## Data on elastic constant C44, net spin moment per atom and Young's modulus for crystals of three elements

The table lists the elastic constant C44, net spin moment per atom and Young's modulus of 6 crystals of three elements, calculated with PBE in VASP 6.6.1.

```json
[
  {"crystal": "Fe4Co3Ni (Im-3m)", "C44 (GPa)": 121.82, "net moment per atom (μB)": 2.104, "Young's modulus (GPa)": 164.10},
  {"crystal": "Fe2Ni9Pt (P-3m1)", "C44 (GPa)": 76.26, "net moment per atom (μB)": 0.960, "Young's modulus (GPa)": 236.56},
  {"crystal": "FeNi2Si (Heusler)", "C44 (GPa)": 90.99, "net moment per atom (μB)": 0.773, "Young's modulus (GPa)": 79.67},
  {"crystal": "K2ReI6 (Fm-3m)", "C44 (GPa)": 4.80, "net moment per atom (μB)": 0.333, "Young's modulus (GPa)": 10.06},
  {"crystal": "PrMgCd2 (Heusler)", "C44 (GPa)": 32.23, "net moment per atom (μB)": 0.597, "Young's modulus (GPa)": 59.24},
  {"crystal": "CoNiCu (I4mm)", "C44 (GPa)": 112.37, "net moment per atom (μB)": 0.739, "Young's modulus (GPa)": 204.79}
]
```

A higher elastic constant C44 mostly goes with a larger net spin moment per atom. Compared with Fe2Ni9Pt, CoNiCu has a higher elastic constant C44, 112.37 GPa against 76.26 GPa, and nevertheless a smaller net spin moment per atom, 0.739 μB against 0.960 μB.